## The maximum atomic spin moment and band gap on the k-point mesh of crystals of space group P-62m that contain oxygen

Calculations with r2SCAN, run in VASP 6.6.1, supply the maximum atomic spin moment and band gap on the k-point mesh of the 8 crystals of space group P-62m that contain oxygen in the table. Before these calculations, the crystal structures had been relaxed with PBE+U. Gaps under 0.1 eV are given as zero.

```
crystal,max. spin moment of an atom (μB),gap on the k-point mesh (eV)
Ba3V3B2O12,1.1,0.00
Ca5Mn4O12,4.4,0.82
Rb3Nb3Co2O12,2.8,1.56
Ba3Cr3B2O12,2.2,0.00
K3Nb3Co2O12,2.8,1.55
Cs3V3C2O12,0.9,0.00
Ba3V3C2O12,1.6,0.00
Ba3Mn3B2O12,2.9,0.44
```

The maximum atomic spin moment ranges from 0.9 μB for Cs3V3C2O12 to 4.4 μB for Ca5Mn4O12. The table shows a tendency for the band gap on the k-point mesh to increase along with the maximum atomic spin moment. One exception involves Ca5Mn4O12 and Rb3Nb3Co2O12. Although Ca5Mn4O12 has the larger maximum atomic spin moment, with 4.4 μB against 2.8 μB, its band gap on the k-point mesh of 0.82 eV is smaller than that of Rb3Nb3Co2O12, 1.56 eV. The 3 crystals that contain vanadium have a mean maximum atomic spin moment of 1.2 μB, the others one of 3.0 μB.